The surface energy and mean nearest-neighbour distance shown below were not measured but calculated, with MACE-MPA-0 in MACE, for 11 films with (010) faces that contain phosphorus.

\begin{tabular}{lrrrr}
\hline
crystal & crystal structure & film & surface energy (J/m²) & mean nearest-neighbour distance (Å) \\
\hline
Al2Ga2AsP3(010) & Cm & 7.8 Å & 0.7 & 2.35 \\
Al2Ga3AsP4(010) & Cm & 5.8 Å & 0.7 & 2.34 \\
NiP(010) & Pbca & 6.9 Å & 0.9 & 2.20 \\
GaPN2O(010) & Cm & 8.8 Å & 1.6 & 1.64 \\
CoReP(010) & Pnma & 3.8 Å & 2.4 & 2.21 \\
AlIn2Sb2P(010) & Imm2 & 8.8 Å & 0.5 & 2.63 \\
AlGa2InP4(010) & Cm & 4.0 Å & 0.6 & 2.34 \\
CoWP(010) & Pnma & 7.4 Å & 2.3 & 2.29 \\
Sr3P4(010) & Fdd2 & 8.6 Å & 0.6 & 2.58 \\
AlInP2(010) & Cm & 10.0 Å & 0.6 & 2.41 \\
AlIn2As2P(010) & Cm & 4.2 Å & 0.5 & 2.44 \\
\hline
\end{tabular}

If we sort the table by mean nearest-neighbour distance, AlIn2Sb2P(010) comes out on top with 2.63 Å, and GaPN2O(010) sits at the bottom with 1.64 Å. There is a clear inverse trend between the mean nearest-neighbour distance and the surface energy. On the whole, the crystals with a larger mean nearest-neighbour distance show a lower surface energy. The comparison of CoReP(010) with GaPN2O(010) goes against the trend. Although CoReP(010) has the larger mean nearest-neighbour distance of the two, 2.21 Å rather than 1.64 Å, its surface energy is higher: 2.4 J/m² against 1.6 J/m². The mean nearest-neighbour distance of NiP(010) (2.20 Å) is almost equal to that of CoReP(010) (2.21 Å), and yet their values of surface energy are clearly apart: 0.9 J/m² for NiP(010) and 2.4 J/m² for CoReP(010).